**Calculated work function, surface energy and net spin moment per atom of films that contain chromium**

We start from a table of 14 films that contain chromium. For each one it gives the work function, surface energy and net spin moment per atom, as calculated with PBEsol in VASP 6.6.1.

| crystal | crystal structure | film | work function (eV) | surface energy (J/m²) | net moment per atom (μB) |
|---|---|---|---|---|---|
| TiCrO4(100) | Cmmm | 6.4 Å | 6.158 | 0.59 | 0.333 |
| Cr2Te3(11-20) | R-3 | 13.5 Å | 4.965 | 0.68 | 1.203 |
| CrF2(001) | P2_1/c | 4.7 Å | 4.864 | 0.77 | 1.333 |
| CrB(001) | Cmcm | 7.2 Å | 4.825 | 4.33 | 0.280 |
| CrNi3(100) | I4/mmm | 5.2 Å | 4.804 | 2.85 | 0.494 |
| Nb2CrFe(110) | P4/mmm | 8.6 Å | 4.522 | 2.71 | 0.334 |
| CrTe(11-20) | NiAs type | 4.0 Å | 4.238 | 0.48 | 1.711 |
| CrSe(11-20) | NiAs type | 3.7 Å | 4.205 | 0.42 | 1.397 |
| CrFe4(100) | C2/m | 11.4 Å | 4.200 | 3.02 | 1.702 |
| CrCoSi2(001) | P2_1 | 9.0 Å | 4.017 | 2.50 | 0.430 |
| MnCrAs2(010) | Pmc2_1 | 12.2 Å | 3.854 | 2.29 | 0.927 |
| Nb2CrCN2(001) | Immm | 13.8 Å | 3.486 | 2.03 | 0.375 |
| KCrS2(11-20) | R-3m | 5.4 Å | 3.167 | 0.59 | 0.541 |
| Sr2CrO4(001) | I4/mmm | 12.5 Å | 2.546 | 0.64 | 0.281 |

Knowing the surface energy of a crystal here tells us little about its work function. The largest work function in the table is that of TiCrO4(100), at 6.158 eV. At the other end stands Sr2CrO4(001), with 2.546 eV.